Calculated ionisation energy, electron affinity and band gap of films that contain oxygen

In the table, 19 films that contain oxygen are listed together with their ionisation energy, electron affinity and band gap, obtained from PBE+D3(BJ) calculations performed in CP2K. The geometries were taken from an earlier relaxation with PBEsol.

```
crystal              crystal structure                    film  ionisation energy (eV)  electron affinity (eV)  band gap (eV)
In2Si2O7(110)                     C2/m                  10.4 Å                    7.40                   5.152          2.246
GeSnO4(010)                       Cmmm                   9.8 Å                    7.12                   6.289          0.830
GaAuO3(010)                         Cc                   6.3 Å                    6.55                   5.031          1.522
Lu2O3(0001)                      P-3m1                  11.4 Å                    6.50                   2.807          3.697
Al2GaInO6(10-10)                 P-3m1                   8.2 Å                    6.16                   4.448          1.710
InGaZnO4(11-20)                    R3m                   8.3 Å                    6.10                   4.691          1.413
MgZn5O6(100)                        C2                   4.8 Å                    5.99                   4.133          1.854
ZnGaTlO4(11-20)                    R3m                   8.5 Å                    5.95                   5.418          0.537
Zn3CdO4(11-20)                    P3m1                   4.9 Å                    5.90                   4.521          1.379
ZnO(10-10)                    wurtzite                   5.6 Å                    5.89                   4.541          1.352
MgZnO2(11-20)                        –  8 Å, Zn at the surface                    5.49                   3.514          1.974
Ag2O(111)                        Pn-3m                  10.9 Å                    5.03                   4.661          0.371
Mg5Zn3Hg2O10(11-20)                  –  8 Å, Hg at the surface                    4.91                   3.218          1.694
Ca2SnO4(010)                      Pbam                   4.8 Å                    4.85                   2.403          2.448
Bi2SeO2(101)                    I4/mmm                  11.1 Å                    4.59                   3.269          1.323
KSbO2(001)                        C2/c                  11.5 Å                    4.40                   2.554          1.847
Mg5ZnO6(010)                      Cmmm                   6.3 Å                    4.26                   1.909          2.350
La2SeO2(11-20)                   P-3m1                   6.1 Å                    3.83                   1.892          1.933
K2HgO2(100)                     I4/mmm                   7.8 Å                    2.78                   1.502          1.279
```

The ionisation energies range from 2.78 eV for K2HgO2(100) to 7.40 eV for In2Si2O7(110). The ionisation energies roughly follow the electron affinities, with the higher ionisation energies found mostly among the crystals of larger electron affinity.

Compare Ag2O(111) and Lu2O3(0001): the electron affinity is larger for Ag2O(111) (4.661 eV against 2.807 eV), whereas the ionisation energy of Ag2O(111) is lower (5.03 eV against 6.50 eV). This does not follow the tendency. A mean ionisation energy of 6.55 eV is obtained for the 3 crystals that contain indium, compared with 5.25 eV for the others.